**A table of crystals of space group I4/mmm that contain oxygen with their density and maximum atomic spin moment**

We calculated the density and maximum atomic spin moment of 11 crystals of space group I4/mmm that contain oxygen with r2SCAN in VASP, and the table collects the results.

| crystal | density (g/cm³) | max. spin moment of an atom (μB) |
|---|---|---|
| Ce2CuO4 | 7.253 | 0.696 |
| VO2 | 1.960 | 1.048 |
| In2NiO4 | 7.294 | 1.450 |
| Ba3Ru2O7 | 6.970 | 1.514 |
| Sc2NiO4 | 4.663 | 1.581 |
| Y2NiO4 | 5.964 | 1.644 |
| Nd2CuO4 | 7.491 | 2.627 |
| Ba4TiTa2FeO12 | 7.443 | 3.843 |
| Sm2TeO2 | 7.330 | 4.966 |
| Gd2CuO4 | 8.210 | 6.747 |
| Gd2TeO2 | 7.945 | 6.754 |

The highest density belongs to Gd2CuO4, at 8.210 g/cm³. The lowest belongs to VO2, at 1.960 g/cm³. Comparing any two crystals, the one with the larger maximum atomic spin moment usually has the higher density too. The tendency does not hold for Sc2NiO4 and Ce2CuO4. Although Sc2NiO4 has the larger maximum atomic spin moment, 1.581 μB compared with 0.696 μB, its density of 4.663 g/cm³ is lower than the 7.253 g/cm³ of Ce2CuO4.